# Density of states near the Fermi level and degree of spin polarisation near the Fermi level calculated for crystals of space group Cmmm

The table gives the density of states near the Fermi level and degree of spin polarisation near the Fermi level calculated for 11 crystals of space group Cmmm. The calculations were performed with GPAW 26.7.0 at the LDA level.

```
crystal  DOS within 0.2 eV of the Fermi level (states/eV per atom)  degree of spin polarisation (%)
CoRu                                                         1.699                             28.5
CrNi5                                                        1.413                             12.8
FeRh                                                         1.387                             18.6
FeRu                                                         1.358                              9.0
CrPt5                                                        1.323                             38.6
Fe3Co                                                        1.249                              5.2
MnMo                                                         1.138                             37.9
VFeO4                                                        0.717                             60.2
MnMoO4                                                       0.498                             44.4
MoSnO4                                                       0.455                             61.7
CoPt3O6                                                      0.298                             77.8
```

Crystals with a higher degree of spin polarisation near the Fermi level tend to have a lower density of states near the Fermi level. A deviation is observed for CoRu compared with Fe3Co. Its degree of spin polarisation near the Fermi level is higher (28.5 % against 5.2 %), but its density of states near the Fermi level (1.699 states/eV per atom) is higher than that of Fe3Co (1.249 states/eV per atom). The lowest degree of spin polarisation near the Fermi level is obtained for Fe3Co, with 5.2 %, and the highest for CoPt3O6, with 77.8 %.